Results for point defects in crystals that contain tin: change in volume per atom and distance to the site's neighbours

Each row of the table is one of 14 point defects in crystals that contain tin. The columns hold change in volume per atom and distance to the site's neighbours, and these were computed in GPAW 26.7.0 with PBE+D3(BJ).

```
crystal      crystal structure                      defect  change in volume (%)  mean distance to neighbours (Å)
TiSnS4                   P-3m1                      25% Cl                 4.370                           2.7902
TaSn2SeS5                 P3m1  Br-doped, cell of 36 atoms                 1.905                           2.8073
Sn3Se4S2                  P3m1                      25% Cl                 1.399                           2.8449
GeSn4Se5S5                P3m1                      25% Bi                 1.062                           2.8314
Sn4Se3S5                  P3m1                    8.33% Bi                 0.588                           2.8292
PtSn3Se8                  P2/m  Sb-doped, cell of 24 atoms                 0.193                           2.7724
ZrSnS4                    P3m1                    12.5% As                 0.086                           2.8188
TaSnSe2S2                 P3m1                      25% Cl                -0.227                           2.6183
Sn3Se5S                   P3m1  As-doped, cell of 36 atoms                -0.254                           2.7429
Hf2Sn3Se3S7               P3m1                     14.3% P                -1.496                           2.6150
TaSnSe4                  P-3m1  Al-doped, cell of 24 atoms                -2.469                           2.5489
GeSn3Se8                 P-3m1   V-doped, cell of 36 atoms                -2.636                           2.5144
SnSeS                     P3m1                      25% Nb                -3.802                           2.5849
TiSn2Se6                 P-3m1                     16.7% P                -4.610                           2.5095
```

The largest distance to the site's neighbours in this set belongs to Sn3Se4S2 with 25% Cl, and the smallest distance to the site's neighbours belongs to TiSn2Se6 with 16.7% P. Their values are 2.8449 Å and 2.5095 Å. The distance to the site's neighbours and the change in volume per atom tend to move together. A crystal with a larger distance to the site's neighbours usually has a larger change in volume per atom as well. GeSn4Se5S5 with 25% Bi and TiSnS4 with 25% Cl go against this tendency. GeSn4Se5S5 with 25% Bi has the larger distance to the site's neighbours of the two (2.8314 Å and 2.7902 Å), but its change in volume per atom of 1.062 % is smaller than that of TiSnS4 with 25% Cl, which is 4.370 %. It helps to look at a subset. Among the crystals, 10 contain sulfur. Their mean distance to the site's neighbours is 2.7483 Å, against 2.5863 Å for the remaining ones.